Below are the effective hole mass, mean nearest-neighbour distance and minimum direct gap of 7 crystals that contain lead. The calculations used r2SCAN as implemented in VASP.

\begin{tabular}{lrrr}
\hline
crystal & hole mass (mₑ) & mean nearest-neighbour distance (Å) & minimum direct gap (eV) \\
\hline
MgPbP2 (I-42d) & 0.21 & 2.5618 & 0.75 \\
HgPbSe2 (I4/mcm) & 0.40 & 2.8646 & 0.38 \\
SiPbO3 (Amm2) & 0.39 & 1.8079 & 1.81 \\
HfSi3PbO9 (P-6c2) & 1.15 & 1.7259 & 4.24 \\
Sr3Zr2PbO9 (P4/mmm) & 0.59 & 2.2521 & 2.18 \\
MgPbSeS (P3m1) & 0.61 & 2.5842 & 1.98 \\
HfTiPb2O6 (R3m) & 0.63 & 2.0645 & 3.12 \\
\hline
\end{tabular}

HfSi3PbO9 has the largest effective hole mass in the table, 1.15 mₑ, and MgPbP2 has the smallest effective hole mass, 0.21 mₑ. The effective hole mass and the minimum direct gap tend to rise together: a larger effective hole mass usually comes with a larger minimum direct gap. The tendency does not hold for HgPbSe2 and MgPbP2. Although HgPbSe2 has a larger effective hole mass (0.40 mₑ against 0.21 mₑ), its minimum direct gap of 0.38 eV is smaller than the 0.75 eV of MgPbP2. For the 4 entries that contain oxygen, the mean effective hole mass comes to 0.69 mₑ. The other entries average 0.41 mₑ.